**The mean nearest-neighbour distance and density of crystals of space group P3m1 that contain selenium**

The table below gives the mean nearest-neighbour distance and density of 16 crystals of space group P3m1 that contain selenium, calculated with LDA in CP2K. Mean atomic masses are taken from the formulae and do not come from the calculations.

| crystal | mean nearest-neighbour distance (Å) | density (g/cm³) | mean atomic mass (u) |
|---|---|---|---|
| HgPb5TeSe5 | 2.8866 | 7.33 | 147 |
| Bi5SbSe6 | 2.8984 | 8.11 | 137 |
| Zn3Hg3Te5Se | 2.6377 | 7.08 | 126 |
| Mg3Hg3Te5Se | 2.7446 | 5.95 | 116 |
| MoTeSe | 2.5842 | 7.57 | 101 |
| In8Te3Se3S2 | 2.6676 | 5.59 | 100 |
| TiTeSe | 2.5836 | 6.13 | 85 |
| Sc2TeSe | 2.7410 | 5.29 | 74 |
| Ti4Te3Se3S2 | 2.5394 | 5.49 | 73 |
| ZnCdSeS | 2.4213 | 5.24 | 72 |
| Mg3Te2Se | 2.6652 | 3.69 | 68 |
| MgZnSe2 | 2.4589 | 4.32 | 62 |
| Zn2SeS | 2.3301 | 4.96 | 60 |
| TiSnSeS3 | 2.4893 | 4.66 | 57 |
| Al8Te2Se3S3 | 2.4386 | 3.46 | 50 |
| Mg3SiSe | 2.6486 | 2.81 | 36 |

Of the crystals listed, Bi5SbSe6 has the largest mean nearest-neighbour distance (2.8984 Å) and Zn2SeS the smallest mean nearest-neighbour distance (2.3301 Å). The mean atomic masses and mean nearest-neighbour distances broadly rise together: crystals with a higher mean atomic mass mostly show a larger mean nearest-neighbour distance. Compare ZnCdSeS with Mg3SiSe: the mean atomic mass is 72 u for ZnCdSeS and 36 u for Mg3SiSe, so higher for ZnCdSeS, whereas the mean nearest-neighbour distance of ZnCdSeS, 2.4213 Å, is smaller than that of Mg3SiSe, 2.6486 Å.